Computed mean nearest-neighbour distance and formation energy of crystals of two elements

The mean nearest-neighbour distance and formation energy in the following table were computed in GPAW with rSCAN, for 11 crystals of two elements.

| crystal | mean nearest-neighbour distance (Å) | formation energy (eV/atom) |
|---|---|---|
| LaZn (CsCl type) | 3.249 | -0.3211 |
| CaMg3 (Fm-3m) | 3.235 | -0.0549 |
| InSe (rock salt) | 2.930 | -0.5382 |
| Rh2Bi (antifluorite) | 2.676 | 0.0759 |
| VRe (CsCl type) | 2.618 | -0.4133 |
| Mg3P2 (Pn-3m) | 2.593 | -0.6423 |
| CuSi (CsCl type) | 2.586 | 0.4304 |
| HfO2 (fluorite) | 2.187 | -3.7513 |
| WN (zinc blende) | 2.006 | 0.1351 |
| SiC (zinc blende) | 1.886 | -0.3255 |
| TiO2 (P6_222) | 1.808 | -3.1761 |

LaZn has the largest mean nearest-neighbour distance in the table, 3.249 Å, and TiO2 the smallest, 1.808 Å. Knowing the formation energy of one of these crystals doesn't tell you much about its mean nearest-neighbour distance. Although LaZn and SiC are close in formation energy (-0.3211 eV/atom against -0.3255 eV/atom), their mean nearest-neighbour distances are well apart, at 3.249 Å and 1.886 Å.